### Computed mean nearest-neighbour distance, density and minimum direct gap for crystals that contain selenium

The table lists the mean nearest-neighbour distance, density and minimum direct gap of 14 crystals that contain selenium, calculated with MS2 in GPAW 26.7.0. The mean atomic mass was not a calculated result but followed from the formula.

| crystal | structure | mean atomic mass (u) | mean nearest-neighbour distance (Å) | density (g/cm³) | minimum direct gap (eV) |
|---|---|---|---|---|---|
| Pb2SeS | R-3m | 131.4 | 2.9976 | 7.96 | 0.35 |
| Pb2SeS | Pmn2_1 | 131.4 | 2.9721 | 7.93 | 0.33 |
| Ge4TeSe3 | R3m | 81.9 | 2.6702 | 5.86 | 0.18 |
| Cd2PbSe3 | I-4m2 | 111.5 | 2.7037 | 5.82 | 1.16 |
| Cd2TeSe | R3m | 107.8 | 2.6874 | 5.73 | 0.55 |
| CdSe | zinc blende | 95.7 | 2.6450 | 5.58 | 0.92 |
| VCu3Se4 | P-43m | 69.7 | 2.3657 | 5.45 | 1.38 |
| GeSe2 | P3_121 | 76.9 | 2.3810 | 4.72 | 1.63 |
| KNbSe3 | R3m | 73.8 | 2.6331 | 4.51 | 0.85 |
| KLaSe2 | R-3m | 84.0 | 3.1054 | 4.34 | 2.88 |
| Mg3Te2Se | P3m1 | 67.8 | 2.6822 | 3.62 | 2.54 |
| Al4SeCN2 | I-42m | 28.4 | 1.9978 | 3.58 | 0.71 |
| Rb2Se | antifluorite | 83.3 | 3.4802 | 3.20 | 2.55 |
| Na2Se | antifluorite | 41.7 | 2.9286 | 2.68 | 2.67 |

Where the density was higher, the minimum direct gap was usually smaller. VCu3Se4 and Al4SeCN2 went against this. VCu3Se4 had the higher density, 5.45 g/cm³ against 3.58 g/cm³, but its minimum direct gap, 1.38 eV, was larger than the 0.71 eV of Al4SeCN2.

Taken as a group, the 3 crystals that contain lead averaged 0.61 eV in minimum direct gap, the remaining ones 1.53 eV. Mg3Te2Se and Al4SeCN2 had nearly the same density, 3.62 g/cm³ and 3.58 g/cm³, but clearly different minimum direct gap: 2.54 eV against 0.71 eV.